## Crystals that contain calcium compared by volume per atom, density and density of states near the Fermi level

Using the unnamed code with PBEsol, we obtained the volume per atom, density and density of states near the Fermi level of 9 crystals that contain calcium, listed in the table below.

| crystal | structure | volume per atom (Å³) | density (g/cm³) | DOS within 0.2 eV of the Fermi level (states/eV per atom) |
|---|---|---|---|---|
| SrCaTa2O6 | I-42m | 12.586 | 7.7 | 0.26 |
| Ca2In3As3 | P4mm | 23.078 | 5.8 | 0.28 |
| CaCo2Si2 | I4/mmm | 14.505 | 4.9 | 0.42 |
| CaZnGaPt | R3m | 20.292 | 7.6 | 0.47 |
| CaRuO3 | cubic perovskite | 11.562 | 5.4 | 0.55 |
| Ca3In3CdPb | R-3m | 27.510 | 5.9 | 0.58 |
| SrCaRu2O6 | I-42m | 11.549 | 6.1 | 0.62 |
| Ca3In | Fm-3m | 31.155 | 3.1 | 0.69 |
| CaPtO2 | R-3m | 14.630 | 7.6 | 1.48 |

We find no clear link between the volume per atom and the density of states near the Fermi level for this set of crystals. CaCo2Si2 and CaPtO2 nearly match in volume per atom (14.505 Å³ and 14.630 Å³). In density of states near the Fermi level they are clearly apart, with 0.42 states/eV per atom for CaCo2Si2 and 1.48 states/eV per atom for CaPtO2. CaPtO2 reaches the highest density of states near the Fermi level in the table (1.48 states/eV per atom), while SrCaTa2O6 has the lowest (0.26 states/eV per atom).